Summary: volume per atom and density of crystals of space group P3m1

I calculated the volume per atom and density of 12 crystals of space group P3m1 with LDA, using CP2K, and the values are collected below. The mean atomic mass is taken from the formula and is not an output of the calculations.

| crystal | volume per atom (Å³) | density (g/cm³) | mean atomic mass (u) |
|---|---|---|---|
| Si5PbC6 | 11.119 | 5.22 | 35 |
| Ga4PN3 | 13.085 | 5.58 | 44 |
| Ga4AsN3 | 13.529 | 6.07 | 49 |
| Ga4SbN3 | 14.820 | 6.20 | 55 |
| Al3Ga3Sb2N4 | 14.937 | 5.46 | 49 |
| SnC | 15.225 | 7.13 | 65 |
| GaBSbN | 15.788 | 5.69 | 54 |
| Zn5CdS5O | 18.273 | 4.66 | 51 |
| TiGe3O8 | 20.856 | 2.61 | 33 |
| Sb2PCl | 24.588 | 5.23 | 77 |
| Al2GaSb3 | 28.184 | 4.80 | 81 |
| InGeSb3Te7 | 29.933 | 6.68 | 120 |

Most crystals with a higher mean atomic mass also have a larger volume per atom. One exception is Ga4SbN3: its mean atomic mass is higher than that of TiGe3O8 (55 u against 33 u), yet its volume per atom is smaller (14.820 Å³ against 20.856 Å³). The series Ga4PN3 13.085 Å³, Ga4AsN3 13.529 Å³, Ga4SbN3 14.820 Å³ changes a single element down its group, and the volume per atom rises step by step.

Calculations of this kind leave open whether all of these crystals can be made. Some have only been proposed on paper.